## Results for crystals with the cubic perovskite structure: density, lattice parameter a and Poisson's ratio

With SevenNet, the density, lattice parameter a and Poisson's ratio were computed at the SevenNet-l3i5 level for 11 crystals with the cubic perovskite structure, which are collected in the following table.

```
crystal	density (g/cm³)	a (Å)	Poisson's ratio
BaTiO3	5.90	4.0348	0.2471
SrHfO3	7.35	4.1406	0.2538
SrZrO3	5.09	4.1973	0.2649
BaNbO3	6.44	4.1544	0.2992
KPbCl3	3.17	5.6964	0.3216
RbSnF3	4.07	4.7395	0.3295
KPbF3	4.44	4.8422	0.3300
RbPbBr3	4.12	5.9847	0.3312
KPbBr3	3.80	5.9680	0.3351
CaTaO3	6.85	4.0245	0.3779
AlGaO3	4.88	3.6642	0.3865
```

The density ranges from 3.17 g/cm³ for KPbCl3 to 7.35 g/cm³ for SrHfO3. A tendency is seen for the density to be lower where the lattice parameter a is larger.

Against this tendency, the density of SrHfO3 (7.35 g/cm³) is higher than that of AlGaO3 (4.88 g/cm³), even though the lattice parameter a of SrHfO3 (4.1406 Å) is larger than that of AlGaO3 (3.6642 Å). The series KPbF3 4.44 g/cm³, KPbCl3 3.17 g/cm³, KPbBr3 3.80 g/cm³ differs only in one element, taken from successive periods of the same group. The density changes direction along the series.